Table of band gap, lattice parameter a and density across crystals of space group P3_121 that contain oxygen

This memo covers 9 crystals of space group P3_121 that contain oxygen. Their band gap, lattice parameter a and density come from PBEsol calculations run in VASP and are given in the table that follows.

| crystal | band gap (eV) | a (Å) | density (g/cm³) |
|---|---|---|---|
| In2O3 | 0.3 | 5.364 | 7.529 |
| FePO4 | 1.2 | 5.107 | 2.941 |
| InSbO4 | 1.7 | 5.228 | 5.015 |
| BaZnO2 | 2.3 | 5.879 | 5.815 |
| InAsO4 | 2.4 | 5.073 | 4.662 |
| GeO2 | 3.4 | 4.988 | 4.251 |
| HfO2 | 4.5 | 6.128 | 4.793 |
| CaLi2SiO4 | 4.8 | 4.932 | 2.857 |
| SiO2 | 5.7 | 4.958 | 2.579 |

Sorting by density and by band gap gives broadly opposite orders, since crystals with a higher density tend to have a smaller band gap. A counterexample: HfO2 (density 4.793 g/cm³, band gap 4.5 eV) and FePO4 (density 2.941 g/cm³, band gap 1.2 eV). The density of HfO2 is higher, yet its band gap is larger. Group the rows into the 3 crystals that contain indium and the rest. The first group has a mean band gap of 1.5 eV, the second a mean of 3.6 eV. Expect band gaps from PBEsol to be smaller than measured values in most cases.